Listed here are 6 films that contain titanium together with their work function and density of states near the Fermi level, as calculated in SIESTA at the vdW-DF level. Before these calculations, the structures had been relaxed using PBEsol.

```json
[
  {"crystal": "TiVO4(010)", "crystal structure": "Cmmm", "film": "13.0 Å", "work function (eV)": 5.5, "DOS within 0.2 eV of the Fermi level (states/eV per atom)": 0.4},
  {"crystal": "HfTi2N3(10-10)", "crystal structure": "P-3m1", "film": "5.3 Å", "work function (eV)": 3.8, "DOS within 0.2 eV of the Fermi level (states/eV per atom)": 0.5},
  {"crystal": "TiN(110)", "crystal structure": "rock salt", "film": "4.5 Å", "work function (eV)": 3.1, "DOS within 0.2 eV of the Fermi level (states/eV per atom)": 0.5},
  {"crystal": "TiTaSi2Ge2(100)", "crystal structure": "C2", "film": "8.5 Å", "work function (eV)": 4.2, "DOS within 0.2 eV of the Fermi level (states/eV per atom)": 0.6},
  {"crystal": "HfTiNbN3(010)", "crystal structure": "Imm2", "film": "6.5 Å", "work function (eV)": 2.5, "DOS within 0.2 eV of the Fermi level (states/eV per atom)": 0.3},
  {"crystal": "TiNbO4(100)", "crystal structure": "Cmmm", "film": "6.6 Å", "work function (eV)": 4.8, "DOS within 0.2 eV of the Fermi level (states/eV per atom)": 0.4}
]
```

The density of states near the Fermi level and the work function do not appear to be related in any consistent way here. TiTaSi2Ge2(100) has the highest density of states near the Fermi level in the table, at 0.6 states/eV per atom, while HfTiNbN3(010) has the lowest, at 0.3 states/eV per atom.